**Density, mean nearest-neighbour distance and band gap of crystals of space group Cmc2_1**

Below are 10 crystals of space group Cmc2_1. We calculated their density, mean nearest-neighbour distance and band gap with LDA, using GPAW 26.7.0. The mean atomic mass does not come from the calculations. You can get it from the formula alone.

| crystal | density (g/cm³) | mean atomic mass (u) | mean nearest-neighbour distance (Å) | band gap (eV) |
|---|---|---|---|---|
| TiNbMn2Fe2 | 8.423 | 60 | 2.4034 | 0.00 |
| Ga3As2N | 5.770 | 62 | 2.1289 | 0.73 |
| Ge2N2O | 4.609 | 38 | 1.7893 | 2.86 |
| Al2GaAs3 | 4.314 | 58 | 2.4362 | 1.23 |
| Al3As2N | 3.936 | 41 | 2.0854 | 1.47 |
| K2Se3 | 3.873 | 63 | 2.7334 | 0.64 |
| Li2GeO3 | 3.581 | 22 | 1.8038 | 3.69 |
| AlB2P3 | 2.832 | 24 | 2.0258 | 0.97 |
| Si2N2O | 2.810 | 20 | 1.6666 | 4.99 |
| Li2SiO3 | 2.586 | 15 | 1.7192 | 5.28 |

K2Se3 has the largest mean nearest-neighbour distance in the table, with 2.7334 Å. Si2N2O has the smallest mean nearest-neighbour distance, with 1.6666 Å. As a rule, a larger mean nearest-neighbour distance comes with a higher mean atomic mass. There may be exceptions. Compare Al2GaAs3 (mean nearest-neighbour distance 2.4362 Å, mean atomic mass 58 u) with Ga3As2N (mean nearest-neighbour distance 2.1289 Å, mean atomic mass 62 u). Al2GaAs3 has the larger mean nearest-neighbour distance, yet the lower mean atomic mass. LDA usually gives volumes slightly smaller than measured. Densities then come out slightly too high.